Crystals that contain rubidium and their longitudinal speed of sound and Poisson's ratio

Calculations with SevenNet at the SevenNet-0+D3(BJ) level furnish the longitudinal speed of sound and Poisson's ratio of the 9 crystals that contain rubidium collected in the following table. The mean atomic mass is not a result of the calculations but follows directly from the chemical formula.

| crystal | longitudinal speed of sound (km/s) | Poisson's ratio | mean atomic mass (u) |
|---|---|---|---|
| RbKSn2O3 (R-3m) | 3.187 | 0.211 | 58.6 |
| RbK3Na4Te4 (P-43m) | 2.607 | 0.405 | 67.1 |
| CsRbS (P4/nmm) | 2.533 | 0.344 | 83.5 |
| RbKNiO2 (Cmcm) | 3.735 | 0.297 | 43.1 |
| RbK2Nb3O9 (P3m1) | 5.743 | 0.385 | 39.1 |
| RbKMnF4 (I4mm) | 4.308 | 0.293 | 36.5 |
| RbKS (P4/nmm) | 3.516 | 0.281 | 52.2 |
| CsRbPtI6 (F-43m) | 1.827 | 0.361 | 130.5 |
| Rb2NiO2 (I4/mmm) | 3.238 | 0.306 | 52.3 |

The extremes of longitudinal speed of sound are found in RbK2Nb3O9 (5.743 km/s) and CsRbPtI6 (1.827 km/s). There is a general tendency for the longitudinal speed of sound to be lower in those crystals whose mean atomic mass is higher. Compare RbK2Nb3O9 with RbKMnF4. With 39.1 u against 36.5 u, RbK2Nb3O9 has a higher mean atomic mass, yet its longitudinal speed of sound of 5.743 km/s is higher than the 4.308 km/s of RbKMnF4. Averaged over the 6 crystals that contain potassium, the longitudinal speed of sound is 3.849 km/s, compared with 2.533 km/s for the others.